# Results for crystals of three elements: density, volume per atom and maximum atomic spin moment

In the table that follows, 6 crystals of three elements are listed together with their density, volume per atom and maximum atomic spin moment. These values were not measured but calculated, with AM05 in SIESTA 5.4.2. The mean atomic mass was derived from the formula of each crystal rather than from the calculations.

<table>
<tr><th>crystal</th><th>structure</th><th>mean atomic mass (u)</th><th>density (g/cm³)</th><th>volume per atom (Å³)</th><th>max. spin moment of an atom (μB)</th></tr>
<tr><td>Cs2CrF6</td><td>Fm-3m</td><td>47.98</td><td>3.999</td><td>19.9</td><td>1.81</td></tr>
<tr><td>Rb2MnF6</td><td>Fm-3m</td><td>37.76</td><td>3.533</td><td>17.8</td><td>2.63</td></tr>
<tr><td>RbMnF3</td><td>cubic perovskite</td><td>39.48</td><td>4.310</td><td>15.2</td><td>4.50</td></tr>
<tr><td>InNi9Sn2</td><td>P-6m2</td><td>73.37</td><td>9.092</td><td>13.4</td><td>0.64</td></tr>
<tr><td>Mn3NiF8</td><td>P2/m</td><td>31.29</td><td>4.280</td><td>12.1</td><td>4.55</td></tr>
<tr><td>Mn3GaN</td><td>Pm-3m</td><td>49.71</td><td>7.947</td><td>10.4</td><td>0.97</td></tr>
</table>

The mean atomic mass and the maximum atomic spin moment largely ran against each other: a higher mean atomic mass usually came with a smaller maximum atomic spin moment. One exception was RbMnF3: its mean atomic mass was higher than that of Rb2MnF6 (39.48 u against 37.76 u), yet its maximum atomic spin moment, 4.50 μB, was larger than the 2.63 μB of Rb2MnF6. The largest maximum atomic spin moment in the table was that of Mn3NiF8, 4.55 μB, and the smallest was that of InNi9Sn2, 0.64 μB.